Calculated density and maximum zone-centre phonon frequency without LO shift for crystals that contain iridium

For 11 crystals that contain iridium, the table gives the density and maximum zone-centre phonon frequency without LO shift as calculated with PET-OMAD-S in UPET 0.3.1. Mean atomic mass is fixed by the formula and is not a result of the calculations.

```
crystal   structure  mean atomic mass (u)  density (g/cm³)  max. phonon at Γ, no LO shift (cm⁻¹)
Al4CuIr      P4/mmm                  60.6             6.12                                 393.4
LiAl2Ir     Heusler                  63.3             7.82                                 433.3
NbIrW2O8       Cmmm                  65.1             9.69                                 851.6
TiAlCuIr      F-43m                  82.7             9.99                                 302.7
MgIrAs2         R3m                  91.6             6.56                                 266.3
LaIrP        I4_1md                 120.7             9.90                                 337.4
LuYIr6B4     P6/mmm                 121.7            15.38                                 736.8
AgIrRu2        Pmmm                 125.6            14.59                                 221.9
CdAgIrSn       P2_1                 132.8            12.08                                 237.3
SrGa2Ir3     P6/mmm                 134.0            12.81                                 278.1
NiIr11        P-6m2                 181.1            21.81                                 258.8
```

- NbIrW2O8 tops the table in maximum zone-centre phonon frequency without LO shift with 851.6 cm⁻¹, while AgIrRu2 is at the bottom with 221.9 cm⁻¹.
- Maximum zone-centre phonon frequency without LO shift and mean atomic mass mostly run opposite: a higher maximum zone-centre phonon frequency without LO shift usually comes with a lower mean atomic mass.
- LuYIr6B4 goes against this: its maximum zone-centre phonon frequency without LO shift is higher than that of TiAlCuIr (736.8 cm⁻¹ against 302.7 cm⁻¹), yet its mean atomic mass is higher (121.7 u against 82.7 u).
- NbIrW2O8 and Al4CuIr are another exception: NbIrW2O8 has the higher maximum zone-centre phonon frequency without LO shift (851.6 cm⁻¹ against 393.4 cm⁻¹), but its mean atomic mass is higher (65.1 u against 60.6 u).